## Bulk modulus, volume per atom and Young's modulus of crystals that contain sulfur

Each row of the table belongs to one of 10 crystals that contain sulfur and shows its bulk modulus, volume per atom and Young's modulus, as MACE 0.3.16 calculates them with MACE-MPA-0+D3(BJ).

```
crystal     structure  bulk modulus (GPa)  volume per atom (Å³)  Young's modulus (GPa)
As2Se2S            Cm               22.31                23.567                     35
ZrHfSn2S8        C2/m               52.59                22.890                     65
HfSnSe2S2          Cm               32.86                23.445                     56
Zn3Cd3Se5S       P3m1               55.76                25.158                     46
Mg2ZnCd2S5       Imm2               62.35                22.867                     49
SnS2        CdI2 type               42.24                22.198                     65
ZrSiS          P4/nmm              161.13                16.293                    274
InCuSeS            Cc               66.31                22.672                     55
Zn5CdSe2S4         Cm               69.86                21.386                     69
Bi2S3            R-3m               29.70                25.826                     44
```

The bulk modulus ranges from 22.31 GPa for As2Se2S to 161.13 GPa for ZrSiS. Crystals with a larger volume per atom mostly have a lower bulk modulus. The tendency does not hold for Zn3Cd3Se5S and HfSnSe2S2. Although Zn3Cd3Se5S has a larger volume per atom (25.158 Å³ against 23.445 Å³), its bulk modulus is higher than that of HfSnSe2S2 (55.76 GPa against 32.86 GPa).